**Calculated values of band gaps for crystals of space group R-3c**

Calculations with HSE06 in VASP yield the band gaps for 7 crystals of space group R-3c. These values make up the table. A separate relaxation with PBE supplied the crystal structures. The formula alone fixes the mean atomic mass listed in the table.

| crystal | mean atomic mass (u) | band gap (eV) |
|---|---|---|
| AlF3 | 21 | 9.94 |
| Al2O3 | 20 | 7.69 |
| Sc2O3 | 28 | 5.97 |
| YScO3 | 36 | 5.39 |
| Ga2O3 | 37 | 4.10 |
| Cs6Cl4O | 87 | 3.08 |
| In2O3 | 56 | 2.44 |

Crystals with a higher mean atomic mass tend to have a smaller band gap. One exception is AlF3. Its mean atomic mass of 21 u exceeds the 20 u of Al2O3, but its band gap (9.94 eV) is larger than that of Al2O3 (7.69 eV). The series Al2O3 7.69 eV, Ga2O3 4.10 eV, In2O3 2.44 eV replaces one element by its heavier homologues. Each replacement lowers the band gap.